Crystals that contain tantalum and their calculated formation energy, mean nearest-neighbour distance and density

The formation energy, mean nearest-neighbour distance and density of the 8 crystals that contain tantalum in the following table are calculated values, obtained with r2SCAN as implemented in VASP 6.6.1. The mean atomic mass needs no calculation of the crystal and is obtained from the formula alone.

```
crystal            mean atomic mass (u)  formation energy (eV/atom)  mean nearest-neighbour distance (Å)  density (g/cm³)
Ta2Nb5VN8 (P3m1)                   61.8                      -0.954                               1.9558            8.042
Ta4Nb2AsPC4 (Cm)                   88.6                      -0.259                               2.2055           10.370
HfTa5Ge3C3 (P3m1)                 111.4                       0.109                               2.2374           10.731
Ta2Se3 (P2_1/m)                   119.8                      -0.845                               2.5759            9.754
YTaSi2 (Pmc2_1)                    81.5                      -0.546                               2.5791            7.601
Zr3TaSi8 (C222)                    56.6                      -0.502                               2.6086            5.892
Ta3W5 (Pmmm)                      182.8                      -0.079                               2.7669           18.277
Ta3Te4 (P6_3/m)                   150.5                      -0.340                               2.8115            9.534
```

Among the entries, HfTa5Ge3C3 has the highest formation energy at 0.109 eV/atom, while Ta2Nb5VN8 has the lowest, at -0.954 eV/atom. There is a general tendency for the density to be higher in crystals whose formation energy is higher. This is not without exceptions. Zr3TaSi8, whose formation energy of -0.502 eV/atom is higher than that of Ta2Nb5VN8 (-0.954 eV/atom), has a density of 5.892 g/cm³, which is lower than the 8.042 g/cm³ of Ta2Nb5VN8.